**Computed densities of states near the Fermi level of crystals of space group P-6m2**

The densities of states near the Fermi level of 10 crystals of space group P-6m2 were determined by AM05 calculations in VASP and are presented below. Structural relaxation preceded the present calculations and was carried out with PBE. Unlike the other columns, the mean atomic mass is determined by the formula alone and not by the calculations.

\begin{tabular}{lrr}
\hline
crystal & mean atomic mass (u) & DOS within 0.2 eV of the Fermi level (states/eV per atom) \\
\hline
Pt4SiGe & 146.8 & 0.44 \\
V2CuAuSe4 & 84.8 & 0.51 \\
Pd4SiGe & 87.7 & 0.51 \\
Co4SiGe & 56.1 & 1.07 \\
FeNi2Pt & 92.1 & 1.08 \\
ZrHfN2 & 74.4 & 0.28 \\
Ru4SiGe & 84.2 & 1.41 \\
Mn3Fe3Sn2 & 71.2 & 0.96 \\
Ir4SiGe & 144.9 & 0.52 \\
V2CuAuS4 & 61.3 & 0.48 \\
\hline
\end{tabular}

The highest density of states near the Fermi level in the table, 1.41 states/eV per atom, belongs to Ru4SiGe, and the lowest, 0.28 states/eV per atom, to ZrHfN2. No consistent trend connects the density of states near the Fermi level with the mean atomic mass in the present data. The comparison of V2CuAuSe4 with Ir4SiGe is instructive: the density of states near the Fermi level is practically equal (0.51 states/eV per atom versus 0.52 states/eV per atom), while the mean atomic mass differs clearly (84.8 u versus 144.9 u).